Below are ionisation energy, electron affinity and minimum direct gap of 14 films that contain nitrogen. All values come from PBE0@PBE calculations run in GPAW 26.7.0. Structures were relaxed beforehand with PBE.

```
crystal          crystal structure    film  ionisation energy (eV)  electron affinity (eV)  minimum direct gap (eV)
CsLaNF(11-20)                  R3m   3.9 Å                    3.26                     0.8                      2.5
YAl2InN4(11-20)               P3m1   5.1 Å                    5.33                     2.8                      2.5
MgSiN2(100)                 Pna2_1   8.0 Å                    6.10                     2.0                      4.2
GaIn2N3(100)                Cmc2_1  10.4 Å                    6.25                     4.3                      1.9
AlGaB2N4(11-20)               P3m1   4.3 Å                    6.25                     2.7                      3.5
AlGa2P2N(010)                   Cm   7.3 Å                    6.41                     3.2                      3.3
AlN(110)               zinc blende   4.7 Å                    6.48                     3.0                      4.1
Al5GaN6(10-10)                P31m   4.7 Å                    6.66                     2.8                      3.8
ZnSiN2(11-20)                  R3m   9.2 Å                    6.80                     3.6                      3.2
Al2GaInN4(010)                  Cm   6.5 Å                    6.81                     3.4                      3.4
AlGa5N6(10-10)                P31m  14.4 Å                    7.16                     3.3                      3.9
Ge2SnN4(010)                P2_1/m   6.4 Å                    7.18                     4.9                      2.2
BN(110)                zinc blende  16.6 Å                    7.99                     3.3                      5.3
SiGeN2O(100)                  P2_1   4.8 Å                    8.22                     3.4                      4.9
```

Crystals with a higher ionisation energy mostly have a larger electron affinity. Not every pair follows this. For AlGa5N6(10-10) the ionisation energy is 7.16 eV, for GaIn2N3(100) it is 6.25 eV, yet the electron affinity of AlGa5N6(10-10), at 3.3 eV, is smaller than the 4.3 eV of GaIn2N3(100).